## Band gaps of crystals that contain oxygen

This entry holds the band gaps of 13 crystals that contain oxygen, as calculated with evGW0@PBEsol in VASP 6.6.1. Structural relaxation was done beforehand with HSE06. The mean atomic mass is not a calculated result. It follows directly from the formula.

```
crystal    structure  band gap (eV)  mean atomic mass (u)
InAgO2      P6_3/mmc            1.7                 63.67
LaAlAu2O4       C2/m            2.3                 77.98
Ba2NbGaO6     P4/mmm            2.7                 53.33
Ba2TaBiO6       C2/m            3.6                 76.06
HfGeN2O           Cc            5.0                 59.03
Y2CdSiO6         R-3            5.3                 41.43
Li8ZrSnO8       Amm2            5.9                 21.86
La2CdSiO6        R-3            6.0                 51.43
Li8TiSnO8       Amm2            6.1                 19.45
NaLi3C2O6      P-3m1            6.2                 13.65
La2MgSiO6        R-3            6.4                 42.62
Li8SiSnO8       Amm2            6.5                 18.35
Li2CO3      P6_3/mmc            6.8                 12.31
```

- The band gap is largest for Li2CO3, with 6.8 eV, and smallest for InAgO2, with 1.7 eV.
- In most pairs of crystals, the one with the higher mean atomic mass has the smaller band gap.
- Compare La2CdSiO6 and Y2CdSiO6: mean atomic mass 51.43 u and 41.43 u, band gap 6.0 eV and 5.3 eV. Here the crystal with the higher mean atomic mass has the larger band gap, against the trend.
- La2MgSiO6 likewise does not follow the pattern when set beside Li8ZrSnO8. With 42.62 u against 21.86 u, its mean atomic mass is higher, while its band gap is larger: 6.4 eV for La2MgSiO6 and 5.9 eV for Li8ZrSnO8.
- The mean band gap is 6.3 eV for the 5 crystals that contain lithium and 4.1 eV for the rest.